# Computed maximum shift of a host atom and defect formation energy for selected point defects in crystals that contain germanium

Using UPET 0.3.1 with PET-MAD-S 1.6, the maximum shift of a host atom and defect formation energy were calculated for each of 16 point defects in crystals that contain germanium, and the table records the results.

```
crystal     crystal structure                                                             defect  max. shift of a host atom (Å)  defect formation energy (eV)
Si2GeC                    R3m                                   F interstitial, cell of 29 atoms                           1.59                         −3.60
Ge7Sn                    Pmm2                                Ge-on-Sn antisite, cell of 32 atoms                           0.13                         −0.15
SiGe3                    P3m1                  Si-on-Ge antisite (site 3 of 9), cell of 36 atoms                           0.05                         −0.09
Si6GeSn                 P-42m  Sn-on-Si antisite (next to 1 Ge, 2 Si and 1 Sn), cell of 32 atoms                           0.17                          0.40
Zr5TaGe4                 P4/m                                  Ge interstitial, cell of 31 atoms                           0.52                          0.41
Zr2Ge2PCl                P4mm                                Cl-on-Ge antisite, cell of 24 atoms                           0.14                          1.03
Si2GeSnC2                  Cm                C vacancy (next to 3 Si and 1 Sn), cell of 35 atoms                           0.48                          1.76
Si3Ge2C                  P3m1                         Ge vacancy (site 2 of 2), cell of 23 atoms                           0.47                          2.39
Si7Ge6C                    Cm                         Si vacancy (site 5 of 7), cell of 27 atoms                           0.57                          2.45
Si4Ge3SnC2                 Cm                         Si vacancy (site 3 of 4), cell of 29 atoms                           0.41                          2.75
Si4GeC3                    Pm          C-on-Si antisite (next to 3 C and 1 Ge), cell of 32 atoms                           1.15                          3.03
Si7Ge                     R3m                         Si vacancy (site 4 of 7), cell of 31 atoms                           0.83                          3.32
Si3Ge4Sn                 P3m1                                  Sn interstitial, cell of 33 atoms                           1.76                          3.35
Si6GeC5                  Pmm2                          C vacancy (site 1 of 3), cell of 47 atoms                           0.32                          3.78
Si9Ge                     R3m                         Si vacancy (site 5 of 9), cell of 29 atoms                           0.43                          3.83
Mg2Ge            antifluorite                                Mg-on-Ge antisite, cell of 24 atoms                           0.08                          3.99
```

Reading down the column, we found the highest defect formation energy for the Mg-on-Ge antisite in Mg2Ge (3.99 eV) and the lowest defect formation energy for the F interstitial in Si2GeC (−3.60 eV). Comparing the columns for maximum shift of a host atom and defect formation energy revealed no clear tendency in either direction. We treated the defects as neutral and referred their energies to the pure elements as the source and sink of atoms.